Formation energy, density and volume per atom of crystals of space group Pmn2_1

The formation energy, density and volume per atom of 18 crystals of space group Pmn2_1 were calculated with PBEsol in GPAW, and the results are collected in the following table.

| crystal | formation energy (eV/atom) | density (g/cm³) | volume per atom (Å³) |
|---|---|---|---|
| TiNbO4 | −2.87 | 5.15 | 11.00 |
| ScTaB2 | −0.68 | 8.69 | 11.83 |
| Co2SiGe | −0.43 | 7.54 | 12.04 |
| CoCuSi2 | −0.29 | 6.08 | 12.20 |
| Al2CoCu | −0.33 | 5.96 | 12.28 |
| TiNiSi2 | −0.63 | 5.30 | 12.74 |
| HgSiB2C | 0.43 | 6.47 | 13.47 |
| ZrNiSi2 | −0.73 | 6.08 | 14.07 |
| HgGeB2C | 0.52 | 7.04 | 14.48 |
| Cu2PdSn | −0.24 | 10.08 | 14.50 |
| GaNi2Sb | −0.30 | 8.69 | 14.75 |
| HgSnB2C | 0.62 | 7.55 | 15.53 |
| Ga6CoIr | −0.34 | 8.49 | 16.38 |
| ZrHfSi2 | −0.96 | 7.94 | 17.03 |
| ZrHfSiGe | −0.88 | 8.76 | 17.56 |
| GaInS2 | −0.57 | 4.89 | 21.11 |
| SiGe3 | 0.03 | 4.61 | 22.14 |
| Si2Ge3Sn | 0.06 | 4.63 | 23.50 |

In this set of crystals, knowing the formation energy tells us little about the volume per atom.